# Calculated net spin moment per atom and volume per atom for crystals of four elements

The table lists the net spin moment per atom and volume per atom of 12 crystals of four elements, calculated with PBEsol in the unnamed plane-wave code.

```
crystal             net moment per atom (μB)  volume per atom (Å³)
ZnFe2HgSb4 (P-3m1)                     0.278                20.187
Gd4BiSbO4 (Pmmn)                       2.783                19.900
TiNb2Co4Ag (R-3m)                      0.288                13.333
AlInCoNi (I4/mmm)                      0.158                13.251
MnFe3Ni7Pt5 (P2)                       1.194                12.342
Y2MnNiO6 (P-6m2)                       0.376                11.995
CaFe2Si4O12 (C2)                       0.526                11.369
TiNi4GeO8 (F-43m)                      0.571                 9.965
Fe4Co4CN (P4/mmm)                      1.296                 9.953
Al2Co3GeO8 (Imm2)                      0.108                 9.576
Li4Co3OF8 (Cm)                         0.562                 9.305
MnFeCo2B2 (Fmm2)                       0.781                 8.501
```

We found no systematic connection between the volume per atom and the net spin moment per atom here. The 6 crystals that contain cobalt had a mean volume per atom of 10.653 Å³, compared with 14.293 Å³ for the others.